Calculated defect formation energy and outward shift of the neighbours of point defects in crystals that contain tellurium

The defect formation energy and outward shift of the neighbours listed here for 16 point defects in crystals that contain tellurium are calculated values. We obtained them with PET-OMat-S in UPET.

```
crystal,crystal structure,defect,defect formation energy (eV),mean outward shift of neighbours (Å)
LuTe2,P4/nmm,"Lu vacancy, cell of 23 atoms",0.03,0.023
In2TeSe,R-3m,"In vacancy, cell of 27 atoms",0.33,0.077
Zn3Te2Se,P3m1,"Te-on-Se antisite, cell of 24 atoms",0.37,0.118
PtTe,R-3m,"Te-on-Pt antisite, cell of 28 atoms",0.38,0.212
PtSnTeSe2S,–,"Sn-on-Te antisite, sheet, cell of 36 atoms",0.79,0.087
GeSb4Te4,P-3m1,"Sb vacancy (3-fold site), cell of 35 atoms",1.22,0.015
SbTeCl,–,"Te-on-Cl antisite, sheet, cell of 36 atoms",1.57,-0.063
ZnTe,I-4m2,"Te-on-Zn antisite, −1% biaxial strain in the (001) plane, cell of 32 atoms",1.62,0.297
Zn5Te2Se2S,R3m,"Zn vacancy (next to 4 Te), cell of 29 atoms",1.66,-0.230
Mo4Te6SeS,–,"Mo vacancy (next to 2 Mo, 1 S and 5 Te), sheet, cell of 23 atoms",1.75,0.028
LiInTe2,P3m1,"In vacancy, cell of 35 atoms",1.77,-0.387
SnPbTe2,P4/nmm,"Pb-on-Te antisite (next to 5 Pb and 1 Sn), cell of 32 atoms",1.90,-0.030
Zr2TiTe6,–,"Zr-on-Te antisite (next to 2 Ti and 1 Zr), sheet, cell of 27 atoms",2.19,0.347
MgCd3Te4,P3m1,"Te vacancy (site 2 of 4), cell of 31 atoms",2.37,-0.054
SnPb4TeSe4,Cm,"Sn-on-Se antisite (site 2 of 4), cell of 30 atoms",2.46,0.005
ScAlTeC,R3m,"Al vacancy, cell of 27 atoms",3.12,0.528
```

Sorting by defect formation energy does not put the crystals in any recognisable order of outward shift of the neighbours. The Al vacancy in ScAlTeC has the largest outward shift of the neighbours in the table, at 0.528 Å. The smallest outward shift of the neighbours belongs to the In vacancy in LiInTe2, at -0.387 Å.

Keep in mind that the defects are neutral and that their energies refer to exchange of atoms with the pure elements.